Here we have 8 cobalt-doped crystals that contain ruthenium, and for each one the change in volume per atom, density of states near the Fermi level and substitution energy were calculated with PBEsol, using VASP.

| crystal | crystal structure | defect | change in volume (%) | DOS within 0.4 eV of the Fermi level (states/eV per atom) | substitution energy (eV) |
|---|---|---|---|---|---|
| RuB2 | Pmmn | Co-doped, cell of 24 atoms | −1.56 | 0.31 | 0.737 |
| IrRu5 | R32 | Co-doped, cell of 24 atoms | −1.11 | 0.85 | 0.582 |
| Ru | fcc | Co-doped, cell of 27 atoms | −0.82 | 1.03 | 0.265 |
| LaRu2P2 | I4/mmm | Co-doped, cell of 25 atoms | −0.64 | 0.53 | 0.194 |
| Al4CuRu | I422 | Co-doped, cell of 24 atoms | −1.92 | 0.49 | 0.190 |
| PtRu | R-3m | Co-doped, +1% biaxial strain in the (0001) plane, cell of 32 atoms | −0.28 | 1.30 | 0.029 |
| Al4NiRu | R-3m | Co-doped, cell of 24 atoms | −1.46 | 0.49 | −0.063 |
| LaRu4P12 | Im-3 | Co-doped, cell of 34 atoms | −1.17 | 0.17 | −0.154 |

Co-doped PtRu comes out with the largest change in volume per atom in the table, −0.28 %, while Co-doped Al4CuRu has the smallest, −1.92 %. There is a tendency here: where the density of states near the Fermi level is higher, the change in volume per atom is usually larger too. Compare Co-doped Al4CuRu with Co-doped LaRu4P12. The density of states near the Fermi level is higher for Co-doped Al4CuRu (0.49 states/eV per atom against 0.17 states/eV per atom), but the change in volume per atom of Co-doped Al4CuRu is smaller (−1.92 % against −1.17 %).